Computed density of states near the Fermi level, change in volume per atom and distance to the site's neighbours across point defects in crystals that contain niobium

For 16 point defects in crystals that contain niobium, the table gives the density of states near the Fermi level, change in volume per atom and distance to the site's neighbours. These are calculated values, obtained with r2SCAN in VASP.

| crystal | crystal structure | defect | DOS within 0.4 eV of the Fermi level (states/eV per atom) | change in volume (%) | mean distance to neighbours (Å) |
|---|---|---|---|---|---|
| NbCrO4 | I-4m2 | 12.5% N | 0.28 | -0.9 | 1.93 |
| KNb4O5F | P4/mmm | N-doped, cell of 33 atoms | 0.25 | -0.1 | 2.05 |
| Ti5NbN6 | P-3m1 | 4.17% C | 0.40 | 0.3 | 2.11 |
| ZrTi3Nb2N6 | P4/mmm | 4.17% C | 0.41 | 0.2 | 2.13 |
| Ti3NbC2 | Imm2 | 8.33% Ta | 0.60 | 0.0 | 2.15 |
| TaNb4N5 | Amm2 | 10% C | 0.26 | 0.5 | 2.23 |
| ZrNbC2 | R-3m | Ta-doped, cell of 28 atoms | 0.28 | -0.1 | 2.25 |
| NbSiC2 | P6_3mc | P-doped, cell of 32 atoms | 0.36 | 2.9 | 2.27 |
| Zr2TaNbN4 | Pmm2 | 25% Sc | 0.33 | -0.8 | 2.27 |
| Nb2CN | Imm2 | 25% B | 0.56 | 1.4 | 2.27 |
| NbN | NiAs type | Pb-doped, cell of 36 atoms | 0.24 | 2.6 | 2.44 |
| NbWSi4 | C2/m | 8.33% Ga | 0.28 | 1.1 | 2.68 |
| Nb4Al2CN | P-3m1 | 6.25% Sb | 0.39 | 1.8 | 2.68 |
| Nb2PC | P6_3/mmc | 25% As | 0.33 | 1.3 | 2.68 |
| NbAl10Mo | R-3 | 10% Zn | 0.38 | -0.1 | 2.80 |
| Nb3Pb | Pm-3n | Ga-doped, cell of 32 atoms | 1.08 | -1.2 | 2.88 |

Within this table, the distance to the site's neighbours and the density of states near the Fermi level look unrelated. The density of states near the Fermi level spans a range from 0.24 states/eV per atom for Pb-doped NbN up to 1.08 states/eV per atom for Ga-doped Nb3Pb, which mark the lowest and highest values in the set.